Effective hole mass, effective electron mass and band gap of crystals that contain hafnium

Here are 14 crystals that contain hafnium with their effective hole mass, effective electron mass and band gap. Every value comes from a TPSS calculation in VASP.

```
crystal,hole mass (mₑ),electron mass (mₑ),band gap (eV)
Hf2SeN2 (P-3m1),0.4,0.4,0.7
HfSiC2 (P3m1),0.9,0.3,1.2
HfS2 (Pca2_1),0.4,0.9,1.2
HfSi4GeN8 (R3m),0.6,0.3,1.6
HfSnO3 (cubic perovskite),0.4,0.2,1.8
HfTiSn2O6 (Fm-3m),0.4,0.2,1.8
Hf2N2O (P-3m1),0.3,0.5,1.9
HfTiPb2O6 (Fm-3m),0.4,0.8,2.5
Zr2HfTiO8 (P1),2.9,2.7,2.9
Sr3Hf2SnO9 (P4/mmm),1.3,0.4,3.0
Y4Hf3SnO14 (R-3m),1.1,0.6,3.6
Sr2HfGeO6 (Fm-3m),1.1,0.4,4.4
HfO2 (Pbca),1.7,0.9,4.4
HfO2 (Pca2_1),1.9,1.8,4.5
```

On the whole, the crystals with a larger band gap are also the ones with a larger effective hole mass. Compare Hf2N2O and HfSiC2. The band gap of Hf2N2O is larger (1.9 eV against 1.2 eV), but its effective hole mass is smaller (0.3 mₑ against 0.9 mₑ). A further case that does not fit is Sr2HfGeO6 against Zr2HfTiO8. Here Sr2HfGeO6 has the larger band gap, 4.4 eV to 2.9 eV, but its effective hole mass is smaller, 1.1 mₑ to 2.9 mₑ. Looking at band gap, the range runs from 0.7 eV for Hf2SeN2 up to 4.5 eV for HfO2 (Pca2_1). Calculations like these do not tell us whether all of these crystals can actually be made. Some of them exist only on paper.